### Films that contain hafnium: calculated surface energy, work function and mean nearest-neighbour distance

Calculated with PBE in VASP 6.6.1, the surface energy, work function and mean nearest-neighbour distance of 10 films that contain hafnium are collected in the table below.

```
crystal        crystal structure    film  surface energy (J/m²)  work function (eV)  mean nearest-neighbour distance (Å)
Hf2TiN3(010)                Immm   8.9 Å                   1.46               2.291                                2.144
Hf3TiCN3(110)               P4mm   6.8 Å                   1.42               2.564                                2.163
HfTiC(100)                  Cmmm   3.5 Å                   2.20               3.691                                2.163
ZrHfN2(010)                 C2/m   8.1 Å                   2.68               3.346                                2.176
ZrHfC2(11-20)               R-3m   9.9 Å                   3.39               3.358                                2.227
Hf4CN(100)                  Cmmm  11.4 Å                   2.36               3.578                                2.235
Hf5NbC6(010)                C2/m   4.9 Å                   3.60               3.501                                2.237
HfP(001)               rock salt  10.5 Å                   0.79               3.638                                2.520
HfSi(10-10)            NiAs type  12.9 Å                   1.34               4.482                                2.684
Hf4CuAu(100)                C2/m  22.9 Å                   2.63               3.930                                2.870
```

Mean nearest-neighbour distance and work function tend to rise together here, with some exceptions. Against the tendency, Hf5NbC6(010) shows a larger mean nearest-neighbour distance than HfTiC(100) (2.237 Å vs. 2.163 Å), while its work function is smaller (3.501 eV vs. 3.691 eV).

For Hf2TiN3(010) and HfTiC(100), mean nearest-neighbour distance is almost identical at 2.144 Å and 2.163 Å, whereas work function differs clearly, at 2.291 eV and 3.691 eV. Mean nearest-neighbour distance ranges from 2.144 Å for Hf2TiN3(010) up to 2.870 Å for Hf4CuAu(100).